This table collects MACE-MPA-0 results for the Poisson's ratio and mean nearest-neighbour distance of 9 crystals that contain zinc. I performed the calculations with MACE.

```
crystal       structure  Poisson's ratio  mean nearest-neighbour distance (Å)
ZnAgP2HO7           P-1             0.29                               1.5575
ZnCd2CuGe2O8         Pm             0.28                               2.0038
MgZn3CdO5            Cm             0.36                               2.0174
MgZnO2            P-6m2             0.35                               2.0179
MgZn3Sn2O8         R-3m             0.34                               2.0327
Zn3CoF8            C2/m             0.33                               2.0617
ZnCd2O3            C2/m             0.34                               2.1929
ZnCdHgTe3          P3m1             0.33                               2.7845
ZnCd2Te3           P3m1             0.34                               2.7854
```

Sorting the crystals by Poisson's ratio reveals no clear pattern in the mean nearest-neighbour distance. I find the highest Poisson's ratio for MgZn3CdO5 and the lowest for ZnCd2CuGe2O8, at 0.36 and 0.28 respectively. Calculations of this type leave open whether each crystal can be made. Several of them are known only on paper.